VASP was used with LDA to calculate the mean nearest-neighbour distance, minimum direct gap, elastic constant C44 and shear modulus of the 8 crystals of three elements tabulated below.

| crystal | structure | mean nearest-neighbour distance (Å) | minimum direct gap (eV) | C44 (GPa) | shear modulus (GPa) |
|---|---|---|---|---|---|
| BaClF | P4/nmm | 2.781 | 5.07 | 21.64 | 22 |
| Zn5TeS4 | I-4m2 | 2.339 | 1.18 | 45.65 | 34 |
| Zn3TeS2 | P3m1 | 2.341 | 0.23 | 26.63 | 32 |
| NaCdP | P6_3mc | 2.600 | 0.16 | 6.96 | 18 |
| Ba2NCl | R-3m | 2.858 | 0.73 | 27.19 | 22 |
| CsYTe2 | R-3m | 3.210 | 1.71 | 23.82 | 19 |
| TaAlO4 | I-4m2 | 1.919 | 2.43 | 55.75 | 74 |
| ScPtSb | half-Heusler | 2.716 | 1.03 | 69.74 | 61 |

The values of elastic constant C44 span from 6.96 GPa (NaCdP) up to 69.74 GPa (ScPtSb). Sorting the table by elastic constant C44 shows that the shear modulus is mostly higher where the elastic constant C44 is higher, though not in every case. The trend does not hold for Ba2NCl and Zn3TeS2. Although Ba2NCl has the higher elastic constant C44 of the two (27.19 GPa versus 26.63 GPa), its shear modulus of 22 GPa is lower than that of Zn3TeS2 (32 GPa).